### Point defects in crystals that contain silver: change in volume per atom, distance to the site's neighbours and density of states near the Fermi level

For 7 point defects in crystals that contain silver, the change in volume per atom, distance to the site's neighbours and density of states near the Fermi level listed here come from calculations with PBEsol, carried out in VASP 6.6.1.

| crystal | crystal structure | defect | change in volume (%) | mean distance to neighbours (Å) | DOS within 0.4 eV of the Fermi level (states/eV per atom) |
|---|---|---|---|---|---|
| AlCu3Ag4 | Pmm2 | 25% Cd | 2.54 | 2.82 | 0.3 |
| SrAg2Ge2 | I4/mmm | Ba-doped, cell of 25 atoms | 1.24 | 3.44 | 0.3 |
| Cu3Ag | P4/mmm | 4.17% Au, −2% biaxial strain in the (001) plane | 1.21 | 2.68 | 0.3 |
| Cu5AgSn2 | Pmm2 | 25% Sb | 0.68 | 2.83 | 0.2 |
| SrAg4Sb2 | R-3m | 6.25% Cd | 0.36 | 3.14 | 0.2 |
| Al3Ag | Cmmm | Ga-doped, cell of 32 atoms | 0.07 | 2.86 | 0.3 |
| AgAu2Pd | P2/m | 12.5% Mg | −0.23 | 2.83 | 0.3 |

The largest distance to the site's neighbours in the table belongs to Ba-doped SrAg2Ge2, at 3.44 Å, while Cu3Ag with 4.17% Au sits at the other end with 2.68 Å. In this set of crystals, the distance to the site's neighbours does not appear to depend in any clear way on the density of states near the Fermi level.